Calculated c-axis lattice thermal conductivity at 300 K and effective electron mass of crystals of three elements

So far I have finished 10 crystals of three elements. The table shows their c-axis lattice thermal conductivity at 300 K and effective electron mass, all calculated with PBEsol in VASP.

```
crystal   structure  c-axis lattice thermal conductivity at 300 K (W/(m K))  electron mass (mₑ)
LaLuO3        P-6m2                                                      15               0.499
CaBe2N2      I4/mcm                                                       7               0.499
Sc3GaN4        R-3m                                                       6               0.324
Cs2PtC2       P-3m1                                                      17               0.311
MgSnO3          R-3                                                      13               0.287
SrMg2N2       P-3m1                                                       7               0.194
CdZnS2       P6_3mc                                                       9               0.141
CdGeP2        I-42d                                                      13               0.075
CsZnSb        P-6m2                                                       1               0.050
Ga3AlAs4      I-42m                                                      28               0.049
```

I see no clear relation between c-axis lattice thermal conductivity at 300 K and effective electron mass in this table. Among these results, CsZnSb has the lowest c-axis lattice thermal conductivity at 300 K (1 W/(m K)) and Ga3AlAs4 the highest c-axis lattice thermal conductivity at 300 K (28 W/(m K)). The 3 crystals that contain nitrogen have a mean c-axis lattice thermal conductivity at 300 K of 7 W/(m K), while the others average 14 W/(m K).